Calculated change in volume per atom and distance to the site's neighbours for point defects in crystals that contain fluorine

The table lists the change in volume per atom and distance to the site's neighbours of 11 point defects in crystals that contain fluorine, calculated with PBE in VASP 6.6.1.

```
crystal    crystal structure                      defect  change in volume (%)  mean distance to neighbours (Å)
MnF2                P4_2/mnm  Fe-doped, cell of 24 atoms                −1.013                            2.111
CsHgF3      cubic perovskite  Ca-doped, cell of 35 atoms                −0.851                            2.276
KNiF3       cubic perovskite                     4.17% O                −0.562                            1.885
ZnF2                  rutile  Al-doped, cell of 24 atoms                 0.384                            1.860
CsAgF3                I4/mcm                     16.7% O                 0.400                            2.011
LiRhF6                   R-3  Ir-doped, cell of 32 atoms                 0.871                            1.907
NaBiCl2F2               P4mm  Br-doped, cell of 24 atoms                 1.365                            3.193
MgSbF5                P2_1/c  Fe-doped, cell of 28 atoms                 1.485                            2.102
InHF2                 P4/mmm                       25% O                 1.511                            2.138
ScF3               ReO3 type  Zr-doped, cell of 32 atoms                 1.830                            2.055
Al2FeF9                P-3m1                    16.7% Sn                 5.154                            1.977
```

In this table the change in volume per atom and the distance to the site's neighbours show no clear relation. The distance to the site's neighbours ranges from 1.860 Å for Al-doped ZnF2 to 3.193 Å for Br-doped NaBiCl2F2.